**Table of minimum direct gap and density for crystals of space group Cmmm**

The table lists the minimum direct gap and density of 13 crystals of space group Cmmm, calculated with optB88-vdW in CP2K 2026.2.

| crystal | minimum direct gap (eV) | density (g/cm³) |
|---|---|---|
| NbSbCl8 | 1.1 | 3.05 |
| TaSbCl8 | 1.4 | 3.57 |
| Mg5ZnO6 | 3.6 | 4.01 |
| NbSbF8 | 2.4 | 4.23 |
| TiGeO4 | 1.2 | 4.97 |
| SiGeO4 | 2.6 | 5.13 |
| AuAsF4 | 1.0 | 5.75 |
| AuSbF4 | 0.5 | 5.87 |
| AuBiF4 | 0.4 | 6.93 |
| HfSiO4 | 2.0 | 7.35 |
| Ta2O5 | 2.9 | 7.61 |
| HfSnO4 | 2.1 | 7.92 |
| ZrHf3O8 | 3.5 | 9.69 |

No clear connection between the minimum direct gap and the density can be seen here. The density ranges from 3.05 g/cm³ for NbSbCl8 to 9.69 g/cm³ for ZrHf3O8. Along AuAsF4 5.75 g/cm³, AuSbF4 5.87 g/cm³, AuBiF4 6.93 g/cm³, the density grows at each step as one element is replaced by the next in its group. Mean density: 8.32 g/cm³ for the 3 crystals that contain hafnium, 5.11 g/cm³ for the rest.